**Maximum zone-centre phonon frequency without LO shift, shear modulus and density for crystals that contain gold**

Each of the 8 crystals that contain gold below appears with its maximum zone-centre phonon frequency without LO shift, shear modulus and density, computed with PET-OMat-S in UPET.

| crystal | max. phonon at Γ, no LO shift (cm⁻¹) | shear modulus (GPa) | density (g/cm³) |
|---|---|---|---|
| CdAuGe8 (Cmmm) | 225.0 | 14 | 6.82 |
| NaAuCl2 (P4/mmm) | 217.8 | 5 | 5.41 |
| Cu3Au3Sn2 (Pm) | 169.5 | 14 | 12.18 |
| Ni2AuPtSi2 (P3m1) | 372.6 | 43 | 10.99 |
| Sr2Au2SiGe (Pmm2) | 289.3 | 25 | 7.34 |
| InNi3AuBi (P3m1) | 175.9 | 24 | 12.03 |
| Al4AgAu (Cccm) | 272.3 | 20 | 6.42 |
| Y2MgAu2Sn (P3m1) | 252.3 | 22 | 8.27 |

In general, a higher shear modulus goes with a higher maximum zone-centre phonon frequency without LO shift in this table, though not in every case. One case against the tendency: InNi3AuBi, with a higher shear modulus than CdAuGe8 (24 GPa against 14 GPa), has a maximum zone-centre phonon frequency without LO shift of 175.9 cm⁻¹, which is lower than the 225.0 cm⁻¹ of CdAuGe8. Of all entries, Ni2AuPtSi2 has the highest shear modulus (43 GPa) and NaAuCl2 the lowest (5 GPa).

A calculated result does not mean that a crystal can be made. Some entries here exist only on paper.